## Computed density of states near the Fermi level, lattice parameter c and formation energy of crystals of space group P4/mmm that contain silicon

The table lists the density of states near the Fermi level, lattice parameter c and formation energy of 6 crystals of space group P4/mmm that contain silicon, calculated with r2SCAN+SOC in the unnamed plane-wave code. Unlike the other columns, the mean atomic mass follows from the formula alone.

| crystal | DOS within 0.2 eV of the Fermi level (states/eV per atom) | mean atomic mass (u) | c (Å) | formation energy (eV/atom) |
|---|---|---|---|---|
| Ru4SiGe | 1.195 | 84.17 | 5.6907 | 0.0548 |
| Pd4SiGe | 0.316 | 87.73 | 6.0834 | -0.5358 |
| TiMoSi4 | 0.309 | 42.69 | 8.0717 | -0.4081 |
| Pt4SiGe | 0.270 | 146.84 | 6.1849 | -0.5549 |
| NbMoSi4 | 0.228 | 50.20 | 8.0243 | -0.4423 |
| WMoSi4 | 0.070 | 65.36 | 7.8102 | -0.3801 |

There is an inverse tendency: where the lattice parameter c is larger, the mean atomic mass is usually lower. Pt4SiGe is an exception to this: its lattice parameter c is larger than that of Ru4SiGe (6.1849 Å against 5.6907 Å), yet its mean atomic mass is higher (146.84 u against 84.17 u). Of the crystals listed, 3 contain germanium. Their mean lattice parameter c is 5.9863 Å, while the others average 7.9687 Å. Of the crystals in the table, TiMoSi4 has the largest lattice parameter c, at 8.0717 Å, and Ru4SiGe has the smallest lattice parameter c, at 5.6907 Å.